For 11 gallium-doped crystals I calculated the substitution energy, distance to the site's neighbours and change in volume per atom with PET-MAD-S 1.6, using UPET, and collected the results in the table below.

| crystal | crystal structure | defect | substitution energy (eV) | mean distance to neighbours (Å) | change in volume (%) |
|---|---|---|---|---|---|
| ScAlN2 | C2/m | Ga-doped, +1% biaxial strain in the (001) plane, cell of 32 atoms | 2.279 | 2.17 | 0.318 |
| SiC | P6_3mc | Ga-doped, cell of 32 atoms | 1.959 | 1.98 | 1.305 |
| InSnBrO3 | Pmmm | Ga-doped, cell of 24 atoms | 1.900 | 2.10 | −1.292 |
| Si4SnC5 | P3m1 | Ga-doped, cell of 40 atoms | 1.589 | 2.02 | 0.885 |
| Al2PN | R3m | Ga-doped, cell of 52 atoms | 0.782 | 1.97 | 0.050 |
| AlRu | P4/mmm | Ga-doped, −2.4% biaxial strain in the (001) plane, cell of 32 atoms | 0.758 | 2.55 | 0.074 |
| Al10WMo | P312 | Ga-doped, cell of 36 atoms | 0.407 | 2.77 | 0.037 |
| Al3Co | Cu3Au type | Ga-doped, cell of 32 atoms | 0.378 | 2.66 | −0.007 |
| Li4ZnAg2Ge | R3m | Ga-doped, cell of 32 atoms | 0.181 | 2.70 | 0.087 |
| Ti2Al9W | P4/mmm | Ga-doped, cell of 24 atoms | 0.000 | 2.80 | −0.065 |
| CuPdSi2Ge2 | R3m | Ga-doped, cell of 24 atoms | −0.845 | 2.76 | 0.266 |

As a rough rule, crystals with a higher substitution energy here tend to have a smaller distance to the site's neighbours, though not in every case. Ga-doped ScAlN2 and Ga-doped Al2PN go against the trend. The substitution energy is higher for Ga-doped ScAlN2 (2.279 eV versus 0.782 eV), but the distance to the site's neighbours of Ga-doped ScAlN2 (2.17 Å) is larger than that of Ga-doped Al2PN (1.97 Å). The distance to the site's neighbours ranges from 1.97 Å for Ga-doped Al2PN up to 2.80 Å for Ga-doped Ti2Al9W. The defects are neutral, and their energies are for atoms exchanged with the pure elements.